Point defects in crystals that contain cobalt, computed maximum atomic spin moment and density of states near the Fermi level

For 9 point defects in crystals that contain cobalt, the maximum atomic spin moment and density of states near the Fermi level were calculated with PBE using VASP. The results are collected in the following table.

| crystal | crystal structure | defect | max. spin moment of an atom (μB) | DOS within 0.4 eV of the Fermi level (states/eV per atom) |
|---|---|---|---|---|
| TiNbCo4 | F-43m | Co-on-Ti antisite, cell of 24 atoms | 1.19 | 1.5 |
| YCo5 | P6/mmm | 10% Fe | 2.55 | 1.3 |
| CoRh | WC type | Co vacancy, cell of 35 atoms | 1.95 | 1.3 |
| Co2NiRh | Pmm2 | 12.5% Ru | 1.83 | 1.2 |
| CoNiPt | P3m1 | Al-doped, cell of 27 atoms | 1.83 | 1.2 |
| Fe4CoNi3 | Cmmm | Ni-on-Fe antisite, cell of 32 atoms | 2.68 | 0.9 |
| AlCoIr2 | P-3m1 | Ni-doped, cell of 32 atoms | 1.77 | 0.8 |
| MnGaCo2 | Heusler | Ga-on-Co antisite, cell of 32 atoms | 2.80 | 0.6 |
| Co3RuSi4 | R3 | 6.25% Bi | 0.34 | 0.5 |

Of the crystals in the table, the Ga-on-Co antisite in MnGaCo2 has the largest maximum atomic spin moment (2.80 μB) and Co3RuSi4 with 6.25% Bi the smallest (0.34 μB). The density of states near the Fermi level and the maximum atomic spin moment do not appear to be related in any clear way here.